I calculated the formation energy and minimum optical phonon frequency for 10 crystals of three elements with PBEsol, using VASP 6.6.1, and list the results below. The mean atomic mass column comes from the formula alone, not from the calculations.

| crystal | formation energy (eV/atom) | min. optical phonon at Γ (cm⁻¹) | mean atomic mass (u) |
|---|---|---|---|
| K3Br2Cl (P-6m2) | -1.8603 | 47.79 | 52.1 |
| HfTi4N5 (Immm) | -1.9410 | 147.03 | 44.0 |
| ZnNiPb2 (P-3m1) | 0.0565 | 85.10 | 134.6 |
| Li2AuSn (F-43m) | -0.5615 | 116.35 | 82.4 |
| NaMgF3 (Cmcm) | -3.2302 | 103.67 | 20.9 |
| CsNaSe (P4/nmm) | -0.8001 | -80.15 | 78.3 |
| KAlF4 (Cmmm) | -3.2761 | 48.28 | 23.7 |
| KCd4P3 (R-3m) | -0.1733 | 42.62 | 72.7 |
| Be4CdS5 (I-4m2) | -0.9523 | 63.82 | 30.9 |
| Na2CO3 (C2/m) | -1.7941 | -72.32 | 17.7 |

The minimum optical phonon frequency is highest for HfTi4N5 and lowest for CsNaSe. For these crystals, minimum optical phonon frequency and formation energy appear unrelated. Among the 3 entries that contain sodium, the minimum optical phonon frequency averages -16.27 cm⁻¹. The remaining crystals average 78.71 cm⁻¹. Where the table gives a negative phonon frequency, the frequency is imaginary. In that case I regard the structure as unstable in this form.